# Table of Poisson's ratio, shear modulus, minimum optical phonon frequency and elastic constant C12 for crystals that contain oxygen

Listed here are 9 crystals that contain oxygen and their Poisson's ratio, shear modulus, minimum optical phonon frequency and elastic constant C12, each value calculated by the chgnet package with CHGNet 0.3.0.

```
crystal             Poisson's ratio  shear modulus (GPa)  min. optical phonon at Γ (cm⁻¹)  C12 (GPa)
Ca2VGeO6 (P4/mmm)            0.3257                   69                            -53.8     158.89
InNi2AsO6 (R3)               0.3348                   49                            107.1     112.87
La2TiFeO6 (P4/mmm)           0.3408                   58                           -226.8     144.06
MgZn4CdO6 (P3m1)             0.3712                   30                             37.8      86.65
LuCrFeO4 (R3m)               0.3905                   30                             63.2     145.70
LaPrV2O6 (P4/mmm)            0.3929                   37                           -127.3     141.02
NaLuCo4O8 (F-43m)            0.3967                   27                            113.1     114.73
Mn3SO6 (R-3)                 0.4023                   43                            105.0     189.53
Ni3Cu2SbO8 (R-3m)            0.4178                   18                             74.3      88.06
```

Poisson's ratio tends to be lower where shear modulus is higher. One exception: the shear modulus of Mn3SO6 is higher than that of MgZn4CdO6, 43 GPa against 30 GPa, yet its Poisson's ratio, 0.4023, is higher than 0.3712. The highest Poisson's ratio belongs to Ni3Cu2SbO8 (0.4178), the lowest Poisson's ratio to Ca2VGeO6 (0.3257). Phonon frequencies below zero denote imaginary modes and show that this form of the structure is unstable.